For 12 crystals of space group P4/mmm, the volume per atom and density listed here come from calculations with PET-OMat-S, carried out in UPET 0.3.1. One column stands apart: the mean atomic mass is read off the formula, not obtained from the calculations.

| crystal | volume per atom (Å³) | density (g/cm³) | mean atomic mass (u) |
|---|---|---|---|
| CsMg4P3 | 25.63 | 2.616 | 40 |
| Zr2NiPd | 17.57 | 8.213 | 87 |
| Ba2TaSnO6 | 15.00 | 7.423 | 67 |
| NiPdSi4 | 14.80 | 5.189 | 46 |
| RhIr | 14.26 | 17.187 | 148 |
| NiIr3 | 13.63 | 19.352 | 159 |
| Ni2CuSn | 13.43 | 9.260 | 75 |
| CuRu | 13.05 | 10.475 | 82 |
| Al4CoNiCu2 | 12.50 | 5.854 | 44 |
| Sr2TiCrO6 | 11.97 | 5.148 | 37 |
| ZrHfO4 | 11.02 | 8.381 | 56 |
| Cr2FeRuN | 10.77 | 8.476 | 55 |

The largest volume per atom in the table belongs to CsMg4P3, at 25.63 Å³, while Cr2FeRuN sits at the other end with 10.77 Å³. The volume per atom and the density show no clear connection in this table. A handy rule links these quantities: density equals mean atomic mass over volume per atom. Taking the mass in u and the volume in Å³, a factor of 1.6605 converts the result to g/cm³. With a volume per atom of 13.63 Å³ for NiIr3 and 13.43 Å³ for Ni2CuSn, the two crystals are nearly matched, but their density is not, at 19.352 g/cm³ and 9.260 g/cm³. These calculations say nothing about whether each crystal can be made in practice, and a few of them have so far existed only on paper.